## Table of elastic constant C12 and mean nearest-neighbour distance for crystals of three elements

This page collects calculated elastic constant C12 and mean nearest-neighbour distance for 13 crystals of three elements. The calculations were carried out in UPET 0.3.1 at the PET-MAD-S 1.6 level.

| crystal | structure | C12 (GPa) | mean nearest-neighbour distance (Å) |
|---|---|---|---|
| Ge3Sn3P8 | P-6 | 21.41 | 2.37 |
| MgCd4Se5 | I-4m2 | 28.48 | 2.63 |
| HgPbTe2 | P4/mmm | 38.89 | 3.16 |
| Zr2ZnPd | Heusler | 126.59 | 2.88 |
| GaAuSe2 | P3m1 | 15.54 | 2.46 |
| In2CdO4 | spinel | 127.22 | 2.19 |
| WSi3C4 | P3m1 | 131.19 | 1.89 |
| SrHfS3 | P3m1 | 85.25 | 2.65 |
| Ta3VO10 | P-4 | -2.20 | 1.79 |
| Ge3Sn3N8 | P-6 | 90.03 | 1.90 |
| ThCu2Ge2 | P4/nmm | 80.51 | 2.57 |
| TaNb4N5 | I4/m | 201.63 | 2.16 |
| Cs2NaF3 | P-3m1 | 30.56 | 2.73 |

- For TaNb4N5, an elastic constant C12 of 201.63 GPa is calculated, which is the highest in the table. The lowest elastic constant C12 is that of Ta3VO10, -2.20 GPa.
- The mean nearest-neighbour distance cannot be told from the elastic constant C12 here, since no clear relation between the two is found.
- For Zr2ZnPd and In2CdO4, almost equal values of elastic constant C12 are found, 126.59 GPa and 127.22 GPa, while the mean nearest-neighbour distance differs clearly: 2.88 Å against 2.19 Å.